Using VASP 6.6.1 with PBEsol, we calculated the density, longitudinal speed of sound and Poisson's ratio of 7 crystals of four elements. The table summarises these values.

```
crystal     structure  density (g/cm³)  longitudinal speed of sound (km/s)  Poisson's ratio
Cd5TeSe2S2       Imm2            5.439                                 3.7            0.363
Rb4PdPtC4        C2/m            4.457                                 3.6            0.310
InBSbN            R3m            6.331                                 5.0            0.291
V4Co4Si3Ge      P-43m            6.350                                 7.4            0.277
Al5Sb3AsP          Cm            3.874                                 5.2            0.273
Al4SbAs2P       P-42m            3.587                                 5.8            0.273
LiAlC2O6          R-3            2.943                                 7.3            0.232
```

There is a general tendency for the Poisson's ratio to be higher in crystals whose density is higher. Compare V4Co4Si3Ge with Cd5TeSe2S2. Although the density of V4Co4Si3Ge (6.350 g/cm³) is higher than that of Cd5TeSe2S2 (5.439 g/cm³), the Poisson's ratio of V4Co4Si3Ge (0.277) is lower than that of Cd5TeSe2S2 (0.363). If we separate out the 3 crystals that contain aluminium, their density averages 3.468 g/cm³. For the rest, the average is 5.644 g/cm³.